**Calculated band gap, electron affinity, surface energy and ionisation energy for films that contain hydrogen**

This table holds band gap, electron affinity, surface energy and ionisation energy for 14 films that contain hydrogen, each obtained from PBEsol calculations run in Quantum ESPRESSO 7.5.

| crystal | crystal structure | film | band gap (eV) | electron affinity (eV) | surface energy (J/m²) | ionisation energy (eV) |
|---|---|---|---|---|---|---|
| Mg3H2Cl4(100) | I4/mmm | 14.6 Å | 3.95 | 3.39 | 0.167 | 7.34 |
| Cs2PtH6(110) | Fm-3m | 12.5 Å | 3.72 | 1.47 | 0.169 | 5.18 |
| Na4H3F(110) | P4/mmm | 11.8 Å | 3.44 | 0.83 | 0.237 | 4.27 |
| Li2HCl(10-10) | R-3m | 3.8 Å | 3.34 | 2.19 | 0.314 | 5.54 |
| BaHCl(100) | P4/nmm | 6.5 Å | 3.14 | 1.28 | 0.509 | 4.42 |
| PbHBrO(100) | Pnma | 10.9 Å | 2.73 | 3.81 | 0.329 | 6.55 |
| RbH(110) | rock salt | 12.6 Å | 2.32 | 0.84 | 0.274 | 3.16 |
| AgHF2(11-20) | R-3m | 5.6 Å | 2.01 | 3.92 | 0.201 | 5.93 |
| InHO2(100) | Pmn2_1 | 9.9 Å | 1.73 | 4.82 | 1.238 | 6.54 |
| La4H3N3(100) | P2/m | 6.0 Å | 1.56 | 2.39 | 0.783 | 3.95 |
| Li4HN(001) | I4_1/a | 9.8 Å | 1.01 | 1.43 | 0.880 | 2.45 |
| LaH3(110) | Fm-3m | 7.8 Å | 0.90 | 1.85 | 0.846 | 2.76 |
| ScZn2Te3H(11-20) | P-6m2 | 3.9 Å | 0.70 | 4.87 | 0.180 | 5.57 |
| SrAlGeH(11-20) | P3m1 | 4.2 Å | 0.46 | 3.28 | 0.966 | 3.74 |

Crystals with a higher ionisation energy mostly have a larger electron affinity as well. Compare Mg3H2Cl4(100) with ScZn2Te3H(11-20): ionisation energy 7.34 eV and 5.57 eV, electron affinity 3.39 eV and 4.87 eV. Here the higher ionisation energy comes with the smaller electron affinity. Another case is Cs2PtH6(110) against SrAlGeH(11-20). The ionisation energy is 5.18 eV for Cs2PtH6(110) and 3.74 eV for SrAlGeH(11-20), so Cs2PtH6(110) has the higher ionisation energy. Its electron affinity, however, is smaller, at 1.47 eV compared with 3.28 eV for SrAlGeH(11-20). A pair close in ionisation energy is Li2HCl(10-10) and ScZn2Te3H(11-20) (5.54 eV, 5.57 eV). Their electron affinities are 2.19 eV and 4.87 eV.